Calculated substitution energy, change in volume per atom and distance to the site's neighbours for point defects in crystals that contain selenium

The substitution energy, change in volume per atom and distance to the site's neighbours of 18 point defects in crystals that contain selenium were calculated with PBE+D3(BJ), using VASP 6.6.1, and are collected in the table.

| crystal | crystal structure | defect | substitution energy (eV) | change in volume (%) | mean distance to neighbours (Å) |
|---|---|---|---|---|---|
| W2Mo2Se5S3 | P3m1 | In-doped, cell of 36 atoms | 4.2 | 2.19 | 2.718 |
| WMoSe4 | P-6m2 | Al-doped, cell of 24 atoms | 2.9 | 1.23 | 2.529 |
| W3MoSe3S5 | Cm | Bi-doped, cell of 24 atoms | 2.3 | 2.58 | 2.866 |
| W4Se3S5 | P3m1 | N-doped, cell of 36 atoms | 1.8 | -0.95 | 2.027 |
| Mo4Se5S3 | P3m1 | As-doped, cell of 36 atoms | 1.8 | -0.28 | 2.550 |
| Hf2TeSe3 | P3m1 | P-doped, cell of 24 atoms | 1.6 | -1.87 | 2.536 |
| WSe2 | P6_3/mmc | As-doped, +4.5% biaxial strain in the (0001) plane, cell of 24 atoms | 1.4 | -1.20 | 2.577 |
| VMoSeS3 | P3m1 | P-doped, cell of 24 atoms | 1.3 | -1.64 | 2.417 |
| WMo3Se4S4 | R3m | P-doped, cell of 24 atoms | 1.1 | -2.10 | 2.415 |
| W3MoTe2Se6 | P3m1 | Sb-doped, cell of 48 atoms | 1.1 | -0.43 | 2.771 |
| TaSn2Se6 | P-3m1 | Bi-doped, cell of 36 atoms | 1.0 | 0.84 | 2.813 |
| TiSnSe4 | P-3m1 | Nb-doped, +1% biaxial strain in the (0001) plane, cell of 24 atoms | 1.0 | 0.64 | 2.628 |
| GaInTeSe | P-6m2 | As-doped, cell of 32 atoms | 0.8 | -1.79 | 2.450 |
| ReMo3Se3S5 | Pm | P-doped, cell of 24 atoms | 0.0 | -1.00 | 2.427 |
| Hf4TeSe6S | Pm | Cl-doped, cell of 24 atoms | -0.4 | -0.84 | 2.667 |
| TaWSe4 | P-6m2 | S-doped, cell of 24 atoms | -0.5 | -0.71 | 2.423 |
| NbWTe2Se2 | P-6m2 | Ta-doped, cell of 24 atoms | -0.6 | 1.11 | 2.777 |
| TiSeS | P-6m2 | Br-doped, cell of 24 atoms | -0.8 | 0.46 | 2.631 |

- The smallest distance to the site's neighbours in the table is that of N-doped W4Se3S5 (2.027 Å), and the largest distance to the site's neighbours is that of Bi-doped W3MoSe3S5 (2.866 Å).
- Across the table, distance to the site's neighbours and change in volume per atom tend to increase together: crystals with a larger distance to the site's neighbours mostly have a larger change in volume per atom.
- Sb-doped W3MoTe2Se6 and Al-doped WMoSe4 depart from this tendency. Sb-doped W3MoTe2Se6 has the larger distance to the site's neighbours (2.771 Å against 2.529 Å), yet its change in volume per atom (-0.43 %) is smaller than that of Al-doped WMoSe4 (1.23 %).
- Although the distance to the site's neighbours of Al-doped WMoSe4 (2.529 Å) is close to that of P-doped Hf2TeSe3 (2.536 Å), the change in volume per atom is 1.23 % for Al-doped WMoSe4 and -1.87 % for P-doped Hf2TeSe3.

All defects are taken as neutral. Their energies are given for atoms exchanged with the pure elements.